**The ionisation energy, surface energy, minimum direct gap and electron affinity of films that contain silicon from calculation**

Calculated values of ionisation energy, surface energy, minimum direct gap and electron affinity for 16 films that contain silicon are collected in the table. All calculations used PBEsol and were run in VASP.

| crystal | crystal structure | film | ionisation energy (eV) | surface energy (J/m²) | minimum direct gap (eV) | electron affinity (eV) |
|---|---|---|---|---|---|---|
| SiO2(0001) | P3_221 | 12.7 Å | 8.380 | 2.407 | 3.8 | 4.62 |
| Rb2SiF6(110) | Fm-3m | 8.9 Å | 8.105 | 0.180 | 6.6 | 1.46 |
| ZnSiO3(100) | C2/m | 17.6 Å | 6.318 | 1.714 | 1.5 | 4.84 |
| HfSiO4(110) | F-43m | 8.7 Å | 5.916 | 1.613 | 0.9 | 5.06 |
| CdAg2SiTe4(100) | I-42m | 12.5 Å | 5.437 | 0.453 | 0.9 | 4.63 |
| SiTe2(110) | I-42d | 15.5 Å | 5.435 | 0.471 | 1.0 | 4.52 |
| CdSiN2(11-20) | R3m | 6.3 Å | 5.315 | 0.587 | 0.8 | 4.59 |
| Si3GeC2(100) | C2 | 14.9 Å | 5.171 | 1.493 | 0.2 | 4.98 |
| BeSiAs2(110) | I-42d | 15.1 Å | 5.125 | 1.005 | 1.0 | 4.84 |
| MgSiN2(11-20) | R3m | 9.2 Å | 4.743 | 1.038 | 1.6 | 3.17 |
| Si6SnC(11-20) | R3m | 3.7 Å | 4.734 | 0.919 | 0.6 | 4.55 |
| CdSiTeC(11-20) | P3m1 | 7.7 Å | 4.687 | 0.369 | 0.7 | 4.28 |
| TaSi3C4(11-20) | P3m1 | 6.3 Å | 4.653 | 2.365 | 0.5 | 4.22 |
| Si4GeC(100) | Imm2 | 3.6 Å | 4.381 | 0.967 | 0.2 | 4.18 |
| Si2PbC3(11-20) | P3m1 | 9.9 Å | 4.289 | 0.853 | 0.5 | 3.83 |
| TiPdSi(110) | half-Heusler | 10.3 Å | 4.211 | 2.223 | 0.2 | 4.06 |

Crystals with a larger minimum direct gap tend to have a higher ionisation energy as well. Compared with HfSiO4(110), MgSiN2(11-20) has a larger minimum direct gap (1.6 eV against 0.9 eV) but a lower ionisation energy (4.743 eV against 5.916 eV), contrary to the trend. A further exception is CdSiTeC(11-20), which has a larger minimum direct gap than Si3GeC2(100) (0.7 eV against 0.2 eV) but a lower ionisation energy (4.687 eV against 5.171 eV).